The table below gives maximum atomic spin moment, change in volume per atom and distance to the site's neighbours for 9 point defects in crystals that contain copper, all calculated with r2SCAN using VASP.

```json
[
  {"crystal": "Mg6GaCu", "crystal structure": "Amm2", "defect": "Mn-doped, cell of 32 atoms", "max. spin moment of an atom (μB)": 3.97, "change in volume (%)": -1.0, "mean distance to neighbours (Å)": 2.9305},
  {"crystal": "MgCuSi", "crystal structure": "P-62m", "defect": "16.7% Mn", "max. spin moment of an atom (μB)": 3.48, "change in volume (%)": -2.5, "mean distance to neighbours (Å)": 2.9094},
  {"crystal": "TiAlCu2", "crystal structure": "Heusler", "defect": "12.5% V", "max. spin moment of an atom (μB)": 2.09, "change in volume (%)": -0.3, "mean distance to neighbours (Å)": 2.6029},
  {"crystal": "Cu", "crystal structure": "fcc", "defect": "6.25% V", "max. spin moment of an atom (μB)": 2.11, "change in volume (%)": 2.4, "mean distance to neighbours (Å)": 2.5716},
  {"crystal": "GaCuSe2", "crystal structure": "I-42d", "defect": "12.5% Mo", "max. spin moment of an atom (μB)": 0.83, "change in volume (%)": 0.4, "mean distance to neighbours (Å)": 2.4474},
  {"crystal": "NbCu3Se4", "crystal structure": "P-43m", "defect": "Re-doped, cell of 32 atoms", "max. spin moment of an atom (μB)": 1.25, "change in volume (%)": 0.0, "mean distance to neighbours (Å)": 2.4002},
  {"crystal": "ScCuTeS", "crystal structure": "Pmm2", "defect": "Ti-doped, cell of 32 atoms", "max. spin moment of an atom (μB)": 0.80, "change in volume (%)": -0.9, "mean distance to neighbours (Å)": 2.3627},
  {"crystal": "Cu2ZnSnS4", "crystal structure": "I-4", "defect": "Ta-doped, cell of 32 atoms", "max. spin moment of an atom (μB)": 0.61, "change in volume (%)": -0.6, "mean distance to neighbours (Å)": 2.3494},
  {"crystal": "AlInCu2O4", "crystal structure": "P2/m", "defect": "N-doped, cell of 32 atoms", "max. spin moment of an atom (μB)": 0.18, "change in volume (%)": 0.4, "mean distance to neighbours (Å)": 1.9742}
]
```

I see a general tendency for a larger distance to the site's neighbours to go with a larger maximum atomic spin moment. One exception is TiAlCu2 with 12.5% V: its distance to the site's neighbours is larger than that of Cu with 6.25% V (2.6029 Å against 2.5716 Å), yet its maximum atomic spin moment is smaller (2.09 μB against 2.11 μB). Distance to the site's neighbours ranges from 1.9742 Å for N-doped AlInCu2O4 up to 2.9305 Å for Mn-doped Mg6GaCu.